I calculated the transverse speed of sound, minimum optical phonon frequency and volume per atom of 16 crystals of two elements with PBE, using Quantum ESPRESSO, and the values are collected below.

| crystal | transverse speed of sound (km/s) | min. optical phonon at Γ (cm⁻¹) | volume per atom (Å³) |
|---|---|---|---|
| Ta2S5 (C2/m) | 1.8 | -79 | 31.082 |
| Si3Sn5 (P-43m) | 2.5 | 51 | 30.013 |
| In2Cd (antifluorite) | 0.9 | 79 | 28.681 |
| LiBr (wurtzite) | 1.6 | 46 | 25.656 |
| GaAs (wurtzite) | 2.8 | 56 | 23.802 |
| MgS (wurtzite) | 3.1 | 89 | 23.070 |
| ZrHf (WC type) | 2.2 | 85 | 22.970 |
| ScF3 (ReO3 type) | 4.0 | 133 | 16.726 |
| NbP (I4_1md) | 4.1 | 180 | 15.988 |
| CoAg (P4/nmm) | 2.2 | 88 | 14.498 |
| NiPd (P-3m1) | 2.3 | 64 | 13.399 |
| FeNi3 (Cu3Au type) | 3.4 | 200 | 11.149 |
| AlN (wurtzite) | 6.2 | 236 | 10.671 |
| WN (WC type) | 3.2 | 456 | 10.348 |
| Li2O (antifluorite) | 5.8 | 424 | 8.255 |
| BeO (wurtzite) | 7.2 | 328 | 7.027 |

The transverse speed of sound ranges from 0.9 km/s for In2Cd to 7.2 km/s for BeO. In general, where the transverse speed of sound is higher, the minimum optical phonon frequency tends to be higher too. An exception to this tendency: GaAs has a transverse speed of sound of 2.8 km/s, above the 2.2 km/s of CoAg, but its minimum optical phonon frequency (56 cm⁻¹) is lower than that of CoAg (88 cm⁻¹). Negative entries in the phonon table mark imaginary frequencies. They show that the structure is not stable in this form.